Crystals of space group P6/mmm that contain platinum: lattice parameter a, density and formation energy

Calculated values (PET-OMat-S, UPET) of the lattice parameter a, density and formation energy are tabulated for 7 crystals of space group P6/mmm that contain platinum. Values of mean atomic mass follow directly from the chemical formula.

```
crystal   a (Å)  density (g/cm³)  mean atomic mass (u)  formation energy (eV/atom)
CaHfPt10  5.292             16.6                180.78                       -0.45
YPt4B     5.430             14.9                146.67                       -0.79
LaPd3Pt2  5.430             12.4                141.39                       -0.64
LaPt5     5.445             16.3                185.72                       -0.79
HfPt6Si6  5.501             12.3                116.73                       -0.41
AgPt3B    5.561             15.7                140.78                       -0.22
NaPt3B    5.599             13.6                123.81                       -0.44
```

The lattice parameter a and the mean atomic mass tend to move in opposite directions. An exception is LaPt5: its lattice parameter a is larger than that of YPt4B (5.445 Å against 5.430 Å), yet its mean atomic mass is higher (185.72 u against 146.67 u). Lattice parameter a: maximum for NaPt3B (5.599 Å), minimum for CaHfPt10 (5.292 Å). Split by whether they contain boron, the crystals give mean lattice parameters a of 5.530 Å (3 crystals) and 5.417 Å (the rest).